Here we summarize r2SCAN+D4 calculations in the unnamed code of the band gaps for 11 crystals of three elements. Note that the mean atomic mass comes from the formula alone, not from the calculations.

| crystal | mean atomic mass (u) | band gap (eV) |
|---|---|---|
| KHF2 (I4/mcm) | 19.53 | 8.04 |
| BeSO4 (I-4) | 17.51 | 7.96 |
| BHO2 (P2_1/c) | 10.95 | 7.21 |
| MgAl2O4 (spinel) | 20.32 | 6.27 |
| K2CO3 (C2/c) | 23.03 | 4.68 |
| Li2ZrO3 (C2/c) | 25.52 | 4.47 |
| K2CO3 (P6_3/mmc) | 23.03 | 4.15 |
| PbZrO3 (Amm2) | 69.28 | 3.12 |
| BiVO4 (I4_1/amd) | 53.99 | 2.87 |
| AgNO3 (R3m) | 33.97 | 2.04 |
| V2AlC (P6_3/mmc) | 35.22 | 0.00 |

Crystals with a larger band gap mostly have a lower mean atomic mass, though the trend is not strict. The trend does not hold for KHF2 and BHO2. With 8.04 eV against 7.21 eV, KHF2 has the larger band gap, and still its mean atomic mass, at 19.53 u, is higher than that of BHO2, at 10.95 u.

Taking only the 3 crystals that contain carbon, the mean band gap is 2.94 eV. The remaining crystals average 5.25 eV. The band gap spans from 0.00 eV for V2AlC to 8.04 eV for KHF2.